Using MACE with MACE-MPA-0, we calculated the mean nearest-neighbour distance and formation energy of 7 crystals that contain lithium. The table summarises these values. The mean atomic mass is simply worked out from the formula, so it is not a result of the calculations.

```
crystal     structure  mean nearest-neighbour distance (Å)  mean atomic mass (u)  formation energy (eV/atom)
K3Li3Bi2        P-6m2                                 3.21                 69.51                       -0.27
KLiTe2       P6_3/mmc                                 3.07                 75.31                       -0.74
LiAg        CsCl type                                 2.75                 57.41                       -0.23
Ca2Li2SbAs       Pmm2                                 2.75                 48.45                       -0.86
Li2Mg2CO          R3m                                 2.18                 15.08                       -0.72
Li2Ta2PbO7     I4/mmm                                 2.06                 57.91                       -2.59
Li2Pd3SO8        R-3m                                 1.84                 35.23                       -0.95
```

- The mean nearest-neighbour distance ranges from 1.84 Å for Li2Pd3SO8 up to 3.21 Å for K3Li3Bi2.
- Crystals with a larger mean nearest-neighbour distance mostly have a higher mean atomic mass as well, although this is a tendency rather than a strict rule.
- Not every pair follows this. Although Ca2Li2SbAs has a larger mean nearest-neighbour distance than Li2Ta2PbO7 (2.75 Å against 2.06 Å), its mean atomic mass is lower (48.45 u against 57.91 u).